This table collects calculated mean nearest-neighbour distance, band gap and formation energy for 12 crystals that contain tin. The calculations were carried out in VASP 6.6.1 with r2SCAN+rVV10.

\begin{tabular}{lrrrr}
\hline
crystal & structure & mean nearest-neighbour distance (Å) & band gap (eV) & formation energy (eV/atom) \\
\hline
Sn2C3 & R3m & 1.888 & 0.00 & 1.2249 \\
Ca2TiSnO6 & R3 & 2.039 & 3.69 & -3.0187 \\
Ge5SnC2 & P3m1 & 2.194 & 0.00 & 1.0903 \\
CdSnO2 & P4/nmm & 2.225 & 1.01 & -1.1833 \\
SnSe2 & I4/mcm & 2.629 & 0.00 & -0.2287 \\
Ge4Sn4Se7S & P1 & 2.580 & 1.06 & -0.3507 \\
SrSn3O4 & Cm & 2.145 & 0.92 & -1.6873 \\
MgGeSn4O6 & Pmm2 & 2.079 & 0.28 & -1.5741 \\
Sn4Te2Se3S3 & Pm & 2.690 & 0.00 & -0.3686 \\
SiGeSn2O8 & Immm & 1.855 & 2.33 & -2.1308 \\
HfSnO3 & cubic perovskite & 2.218 & 2.09 & -2.6997 \\
InNiSn & half-Heusler & 2.662 & 0.00 & -0.2266 \\
\hline
\end{tabular}

Looking at the formation energy, the two ends of the range are Sn2C3 at 1.2249 eV/atom and Ca2TiSnO6 at −3.0187 eV/atom. Crystals whose band gap is larger mostly turn out to have a lower formation energy. Ge4Sn4Se7S goes against this. Its band gap is larger than that of MgGeSn4O6 (1.06 eV against 0.28 eV), yet its formation energy is higher (−0.3507 eV/atom against −1.5741 eV/atom). For the 6 crystals that contain oxygen, the average formation energy comes to −2.0490 eV/atom, against 0.1901 eV/atom for the remaining crystals.